Table of calculated density of states near the Fermi level and volume per atom: crystals of space group P-6m2

This memo collects calculated density of states near the Fermi level and volume per atom for 17 crystals of space group P-6m2. The calculations were run with PBE in VASP 6.6.1.

\begin{tabular}{lrr}
\hline
crystal & DOS within 0.2 eV of the Fermi level (states/eV per atom) & volume per atom (Å³) \\
\hline
AlCo6Mo & 1.145 & 11.45 \\
LiInAsCl & 1.123 & 28.72 \\
TaCo6Mo & 1.030 & 11.71 \\
Cu6RhIr & 0.909 & 12.68 \\
Cr3Fe3Ge2 & 0.857 & 12.07 \\
LiLu2ZnIn2 & 0.766 & 22.25 \\
Cu2SeS & 0.722 & 16.11 \\
VIr6Re & 0.677 & 14.30 \\
Cr2SbAs & 0.647 & 18.38 \\
NbCrC2 & 0.587 & 9.98 \\
Ni2Pd2SiGe & 0.556 & 13.18 \\
Cr2CN & 0.489 & 8.19 \\
Mo2SiP & 0.472 & 14.74 \\
Y2MgGeS6 & 0.442 & 23.71 \\
W2SiC & 0.327 & 12.67 \\
Cd3Si3B2C2 & 0.257 & 14.82 \\
Al4AsPSe3 & 0.169 & 22.19 \\
\hline
\end{tabular}

There is no clear connection between the density of states near the Fermi level and the volume per atom of these crystals. AlCo6Mo and LiInAsCl have nearly the same density of states near the Fermi level (1.145 states/eV per atom and 1.123 states/eV per atom), yet their values of volume per atom differ clearly: 11.45 Å³ and 28.72 Å³.

Of the crystals in the table, AlCo6Mo has the highest density of states near the Fermi level, at 1.145 states/eV per atom, and Al4AsPSe3 has the lowest, at 0.169 states/eV per atom. The 4 crystals that contain silicon have a mean density of states near the Fermi level of 0.403 states/eV per atom. For the others, the mean is 0.736 states/eV per atom.